For 9 crystals that contain silicon, the density of states near the Fermi level and net spin moment per atom were calculated with LDA in SIESTA 5.4.2. The values are given below. Geometries: relaxed earlier with PBEsol.

| crystal | structure | DOS within 0.2 eV of the Fermi level (states/eV per atom) | net moment per atom (μB) |
|---|---|---|---|
| CoRuSi2 | P2_1 | 0.794 | 0.000 |
| Co2Ni2SiGe | P-6m2 | 0.727 | 0.000 |
| CoMoSi | half-Heusler | 1.589 | 0.000 |
| Ti3V3Si2Ge | P-6 | 1.176 | 0.000 |
| Co5Si3Ge2 | C2/m | 0.716 | 0.143 |
| TiMnSi2 | Pmn2_1 | 0.612 | 0.213 |
| ZrMnSi2 | Pmn2_1 | 0.452 | 0.240 |
| HfMnSi2 | Pmn2_1 | 0.424 | 0.240 |
| MnNi2Si | Heusler | 0.705 | 0.902 |

Crystals with a larger net spin moment per atom mostly have a lower density of states near the Fermi level. Against the tendency, the density of states near the Fermi level of MnNi2Si is higher than that of ZrMnSi2 (0.705 states/eV per atom against 0.452 states/eV per atom), although MnNi2Si has the larger net spin moment per atom (0.902 μB against 0.240 μB). Density of states near the Fermi level: maximum for CoMoSi (1.589 states/eV per atom), minimum for HfMnSi2 (0.424 states/eV per atom).